Table of point defects in crystals that contain nitrogen: maximum gap near the Fermi level and maximum atomic spin moment

The table lists the maximum gap near the Fermi level and maximum atomic spin moment of 9 point defects in crystals that contain nitrogen. All values were calculated with HSEsol in the unnamed code. The crystal structures were relaxed beforehand with r2SCAN. This is a different method.

```
crystal,crystal structure,defect,max. gap near the Fermi level (eV),max. spin moment of an atom (μB)
Si5GeN8,I-4,20% In,3.12,0.12
AlGa7N8,Cm,"Si-doped, cell of 48 atoms",1.17,0.17
BeSiN2,Pna2_1,"Bi-doped, cell of 64 atoms",2.61,0.20
Li2PNO2,Cmc2_1,"N interstitial, cell of 49 atoms",3.59,0.21
YScInN3,I4mm,"Si-doped, cell of 30 atoms",0.56,0.29
SiGeSnN4,P2_1/m,25% B,1.92,0.40
Th2BrN2Cl,P2_1/m,"S-doped, cell of 24 atoms",2.72,0.55
Al5In3N8,Pm,"Ti-doped, cell of 32 atoms",2.28,0.66
Si3N4,P6_3/m,"Si vacancy, cell of 41 atoms",3.63,0.68
```

The maximum atomic spin moment and the maximum gap near the Fermi level are not related in any clear way here. The maximum gap near the Fermi level ranges from 0.56 eV for Si-doped YScInN3 to 3.63 eV for the Si vacancy in Si3N4.